## Data on crystals of space group Pm-3m: phonon-limited resistivity at 300 K, density, mean nearest-neighbour distance and bulk modulus

The table below lists the phonon-limited resistivity at 300 K, density, mean nearest-neighbour distance and bulk modulus of 12 crystals of space group Pm-3m, all calculated with PBEsol in the unnamed code.

```
crystal   resistivity from phonons at 300 K (μΩ cm)  density (g/cm³)  mean nearest-neighbour distance (Å)  bulk modulus (GPa)
Zr3TaC4                                        18.0            8.558                                2.302                 263
HfTi3CN3                                       15.3            7.775                                2.157                 286
La3InO                                         21.4            7.220                                2.714                  73
La3InN                                         33.7            6.972                                2.742                  72
La3MgO                                         20.6            5.911                                2.731                  61
Ti4CN3                                         15.1            5.409                                2.112                 295
Y4O                                            50.4            5.311                                2.642                  66
Sc3InO                                         26.0            5.204                                2.378                 108
Ba3MgO                                         72.9            4.521                                2.976                  30
Sc3AlO                                         26.9            3.620                                2.348                 110
Sr3MgO                                         40.0            3.503                                2.836                  34
Ca3MgO                                         21.1            2.243                                2.662                  44
```

The mean nearest-neighbour distance and the phonon-limited resistivity at 300 K tend to rise together: where the mean nearest-neighbour distance is larger, the phonon-limited resistivity at 300 K is mostly higher too. La3MgO and Sc3AlO go against this: La3MgO has the larger mean nearest-neighbour distance of the two (2.731 Å against 2.348 Å), yet its phonon-limited resistivity at 300 K is lower (20.6 μΩ cm against 26.9 μΩ cm). The phonon-limited resistivity at 300 K ranges from 15.1 μΩ cm for Ti4CN3 up to 72.9 μΩ cm for Ba3MgO.